Calculated density and lattice parameter a of crystals of space group R3c that contain oxygen

The density and lattice parameter a listed here for 12 crystals of space group R3c that contain oxygen are calculated values (PBE, the unnamed code). The mean atomic mass is not a calculated result but follows from the formula.

```
crystal  mean atomic mass (u)  density (g/cm³)  a (Å)
RuBiO3                  71.61              9.6  5.793
FeSbO3                  45.12              5.6  5.669
GaBiO3                  65.34              8.6  5.598
NaTaO3                  50.39              6.9  5.544
TiInO3                  42.14              5.8  5.523
AlBiO3                  56.79              8.2  5.424
LuGaO3                  58.54              8.3  5.391
GaInO3                  46.51              6.7  5.323
LuAlO3                  49.99              8.0  5.261
MgRuO3                  34.67              5.4  5.151
AlGaO3                  28.94              5.1  4.934
VCrO3                   30.19              5.1  4.921
```

On the whole, the mean atomic mass is higher for crystals whose lattice parameter a is larger. The tendency fails for FeSbO3 compared with LuGaO3. Its lattice parameter a is larger (5.669 Å against 5.391 Å), but its mean atomic mass is lower (45.12 u against 58.54 u).

The largest lattice parameter a belongs to RuBiO3, at 5.793 Å, and the smallest lattice parameter a to VCrO3, at 4.921 Å. Crystals that contain bismuth (3 in the table) average 5.605 Å in lattice parameter a, while the others average 5.302 Å.

With PBE, expect volumes slightly above the measured values and densities correspondingly slightly low.